Computed values of maximum zone-centre phonon frequency without LO shift, density and minimum optical phonon frequency for crystals that contain chlorine

I used the unnamed code with rVV10 to calculate the maximum zone-centre phonon frequency without LO shift, density and minimum optical phonon frequency of 11 crystals that contain chlorine. The table collects the results.

| crystal | structure | max. phonon at Γ, no LO shift (cm⁻¹) | density (g/cm³) | min. optical phonon at Γ (cm⁻¹) |
|---|---|---|---|---|
| CrCl3 | R-3 | 351.0 | 2.963 | 112.5 |
| MgMnBr2Cl2 | C2/m | 290.5 | 3.420 | 78.3 |
| MnCoBr2Cl2 | C2/m | 224.4 | 3.956 | 67.8 |
| La2SeCl2F2 | R-3m | 312.7 | 4.830 | 54.7 |
| Na2ReCl6 | R-3 | 331.6 | 3.389 | 54.5 |
| Au2ReCl6 | R-3 | 318.6 | 6.198 | 36.5 |
| YCl | P-3m1 | 275.7 | 3.717 | 36.5 |
| SiHCl2 | P2_1/c | 2211.9 | 1.861 | 36.0 |
| BiCl | C2/m | 215.7 | 6.383 | 27.9 |
| H15C7N2ClO4 | P1 | 3349.5 | 1.571 | 22.8 |
| BiTeCl | P6_3mc | 186.1 | 6.128 | 20.8 |

The density of BiCl, 6.383 g/cm³, is the highest in the table, and that of H15C7N2ClO4, 1.571 g/cm³, is the lowest. I find that a higher density usually goes with a lower maximum zone-centre phonon frequency without LO shift here. The tendency does not hold for Au2ReCl6 and MnCoBr2Cl2. The density of Au2ReCl6 is higher (6.198 g/cm³ against 3.956 g/cm³), but its maximum zone-centre phonon frequency without LO shift (318.6 cm⁻¹) is higher than that of MnCoBr2Cl2 (224.4 cm⁻¹). The tendency likewise fails for La2SeCl2F2 and YCl. With 4.830 g/cm³, La2SeCl2F2 has the higher density of the two (YCl: 3.717 g/cm³), and still its maximum zone-centre phonon frequency without LO shift of 312.7 cm⁻¹ is higher than the 275.7 cm⁻¹ of YCl.